The table below lists the elastic constant C13, elastic constant C44 and Debye temperature of 16 crystals of four elements, as calculated with PET-MAD-S 1.6 in UPET 0.3.1.

\begin{tabular}{lrrrr}
\hline
crystal & structure & C13 (GPa) & C44 (GPa) & elastic Debye temperature (K) \\
\hline
CuPdSnSb & P3m1 & 62 & 40 & 236.02 \\
ThLaRu6B4 & P6/mmm & 91 & 98 & 454.23 \\
YZnAgP2 & P3m1 & 51 & 5 & 222.17 \\
AlRuWC & P-6m2 & 183 & 70 & 444.51 \\
Si2GeSnC2 & P3m1 & 66 & 78 & 529.14 \\
HfAlN2F & P-6m2 & 50 & 36 & 456.85 \\
Ca2InAgSe4 & I-42m & 37 & 4 & 109.12 \\
Mg5Hg3SeS7 & P3m1 & 39 & 16 & 228.62 \\
LiTa2SbN4 & I-4m2 & 59 & 50 & 451.67 \\
Zn3Cd3Se2S4 & P3m1 & 43 & 18 & 245.29 \\
GaInSbAs & R3m & 26 & 25 & 243.43 \\
Na2LiBr2Cl & P3m1 & 18 & 16 & 237.69 \\
BaRh2AsP & I4mm & 45 & 27 & 282.99 \\
B4SbAs2P & R3m & 40 & 101 & 640.07 \\
Zr3HfNb4N8 & P-6m2 & 94 & 161 & 663.69 \\
TiAlWC & R3m & 111 & 85 & 463.19 \\
\hline
\end{tabular}

As a rule, those crystals whose elastic constant C44 is higher also have a Debye temperature that is higher. An exception is CuPdSnSb compared with Zn3Cd3Se2S4. Its elastic constant C44 is higher: 40 GPa versus 18 GPa. Its Debye temperature is lower: 236.02 K versus 245.29 K.

The same irregularity appears in the comparison of AlRuWC with HfAlN2F, where AlRuWC combines the higher elastic constant C44 (70 GPa, against 36 GPa) with a Debye temperature that is lower (444.51 K, against 456.85 K). For the 3 crystals that contain selenium, the elastic constant C44 averages 13 GPa. The other crystals have a mean value of 61 GPa. The elastic constant C44 is highest for Zr3HfNb4N8, with 161 GPa, and lowest for Ca2InAgSe4, with 4 GPa.